This table brings together the elastic constant C44, bulk modulus and density of 12 crystals that contain oxygen. The numbers come from calculations with SevenNet-l3i5 in SevenNet 0.13.0. Unlike the other columns, the mean atomic mass is taken straight from the formula.

```
crystal     structure  C44 (GPa)  mean atomic mass (u)  bulk modulus (GPa)  density (g/cm³)
Gd8Se3SO8       P-3m1       55.9                  82.7               102.9             7.60
YCd4AsO4       P4/mmm       21.3                  67.7                81.2             6.50
Cs3Ta2NbO9      P-3m1      116.6                  66.5               174.5             7.71
Ba2GePbO6      P4/mmm       70.7                  65.0               109.1             7.36
ScFeBi2O6          R3       43.7                  61.5               103.7             7.59
HfZnO3            R3c       70.0                  58.4               146.5             8.15
CaSn2PbO6      P4/mmm       65.0                  58.1               145.4             7.01
La2TiSnO6         R-3       26.7                  54.0                90.6             6.13
Ba2TiRuO6       Fm-3m       86.7                  52.0               158.8             6.52
LuAl3O6            R3       98.7                  35.2               191.2             6.00
Ca4ZnO5          R-3m       49.6                  30.6               110.7             3.82
Mg4SiSnO8        P3m1       35.5                  26.6               101.0             3.78
```

Crystals with a higher bulk modulus mostly have a higher elastic constant C44 as well, though the trend is not strict. Compare CaSn2PbO6 with Ba2GePbO6: the bulk modulus is higher for CaSn2PbO6 (145.4 GPa against 109.1 GPa), while the elastic constant C44 is lower (65.0 GPa against 70.7 GPa). Among these crystals, LuAl3O6 has the highest bulk modulus, at 191.2 GPa, while YCd4AsO4 has the lowest bulk modulus, at 81.2 GPa.

Calculations like these don't tell us whether all of these crystals can actually be made, and some of them exist only on paper.